**Calculated effective electron mass and band gap for crystals that contain copper**

Below you'll find 6 crystals that contain copper with their effective electron mass and band gap. These are calculated values. The method was PBEsol+U, run in VASP. I took structures that had already been relaxed with r2SCAN.

<table>
<tr><th>crystal</th><th>electron mass (mₑ)</th><th>band gap (eV)</th></tr>
<tr><td>CsCuO (I4/mmm)</td><td>0.4</td><td>1.6</td></tr>
<tr><td>RbCuO (I4/mmm)</td><td>0.5</td><td>1.6</td></tr>
<tr><td>NaCuO (I4/mmm)</td><td>0.6</td><td>1.7</td></tr>
<tr><td>Cu2GeTeS2 (Imm2)</td><td>0.2</td><td>0.5</td></tr>
<tr><td>CuSbF4 (R-3m)</td><td>1.2</td><td>2.7</td></tr>
<tr><td>KCuO (I4/mmm)</td><td>0.6</td><td>1.7</td></tr>
</table>

The band gap ranges from 0.5 eV for Cu2GeTeS2 to 2.7 eV for CuSbF4. Crystals with a larger band gap mostly have a larger effective electron mass as well. It is a tendency, not a strict rule.